Survey of crystals that contain rhodium: Debye temperature, elastic constant C44 and maximum zone-centre phonon frequency without LO shift

For 11 crystals that contain rhodium, the Debye temperature, elastic constant C44 and maximum zone-centre phonon frequency without LO shift were calculated with PET-OMat-S, using UPET 0.3.1. The table collects the results.

<table>
<tr><th>crystal</th><th>structure</th><th>elastic Debye temperature (K)</th><th>C44 (GPa)</th><th>max. phonon at Γ, no LO shift (cm⁻¹)</th></tr>
<tr><td>NbGaRhRu</td><td>P4mm</td><td>319</td><td>80.6</td><td>236</td></tr>
<tr><td>CuRhSbAs</td><td>P3m1</td><td>191</td><td>12.9</td><td>230</td></tr>
<tr><td>Cu2RhIr</td><td>P3m1</td><td>368</td><td>67.8</td><td>242</td></tr>
<tr><td>Al6Ni2PtRh3</td><td>P4mm</td><td>412</td><td>102.6</td><td>382</td></tr>
<tr><td>TiAl2Rh</td><td>R-3m</td><td>364</td><td>42.3</td><td>337</td></tr>
<tr><td>RhPb</td><td>NiAs type</td><td>209</td><td>66.3</td><td>162</td></tr>
<tr><td>NiPtRh2</td><td>P3m1</td><td>341</td><td>56.7</td><td>246</td></tr>
<tr><td>TiCo3Rh3Mo</td><td>P4mm</td><td>499</td><td>161.9</td><td>247</td></tr>
<tr><td>FePdRh2</td><td>P4mm</td><td>387</td><td>105.3</td><td>231</td></tr>
<tr><td>AgRhIr2</td><td>P3m1</td><td>312</td><td>53.6</td><td>207</td></tr>
<tr><td>Co2Rh</td><td>CdI2 type</td><td>465</td><td>87.9</td><td>269</td></tr>
</table>

The highest maximum zone-centre phonon frequency without LO shift belongs to Al6Ni2PtRh3 (382 cm⁻¹), the lowest maximum zone-centre phonon frequency without LO shift to RhPb (162 cm⁻¹). The Debye temperature and the maximum zone-centre phonon frequency without LO shift tend to rise together: a higher Debye temperature usually comes with a higher maximum zone-centre phonon frequency without LO shift. FePdRh2 and NiPtRh2 go against the tendency. With 387 K against 341 K, the Debye temperature of FePdRh2 is higher, while its maximum zone-centre phonon frequency without LO shift, 231 cm⁻¹, is lower than that of NiPtRh2, 246 cm⁻¹. The trend also fails for TiCo3Rh3Mo relative to Al6Ni2PtRh3. Although its Debye temperature is higher (499 K versus 412 K), TiCo3Rh3Mo has a maximum zone-centre phonon frequency without LO shift of 247 cm⁻¹, which is lower than the 382 cm⁻¹ of Al6Ni2PtRh3.